Below are 12 films with (100) faces. For each one, VASP calculations at the r2SCAN level give the surface energy and electron affinity shown.

| crystal | crystal structure | film | surface energy (J/m²) | electron affinity (eV) |
|---|---|---|---|---|
| HfSi4C5(100) | I-4 | 14.1 Å | 3.8 | 5.07 |
| Ag2HgGeSe4(100) | I-42m | 5.9 Å | 0.4 | 4.50 |
| Cd5Se4S(100) | Imm2 | 6.5 Å | 0.4 | 3.99 |
| Mg2SeS(100) | Pmmn | 5.6 Å | 1.1 | 3.86 |
| AlIn2Sb3(100) | I-4m2 | 9.2 Å | 0.5 | 3.84 |
| GaInSb2(100) | Pmn2_1 | 4.5 Å | 0.4 | 3.80 |
| Zn2CdS3(100) | Cmc2_1 | 5.9 Å | 0.5 | 3.55 |
| Ca3H2I4(100) | I4/mmm | 17.9 Å | 0.2 | 3.37 |
| ZrSe2(100) | Pca2_1 | 10.0 Å | 0.8 | 3.24 |
| Pb2SeS(100) | P4/nmm | 4.3 Å | 0.2 | 3.07 |
| SrZnAsF(100) | P4/nmm | 8.1 Å | 0.8 | 2.29 |
| SrCaSb(100) | I4/mmm | 4.8 Å | 0.6 | 2.16 |

HfSi4C5(100) has the largest electron affinity in the table, 5.07 eV, and SrCaSb(100) has the smallest, 2.16 eV. The electron affinity goes up and down with no clear dependence on the surface energy.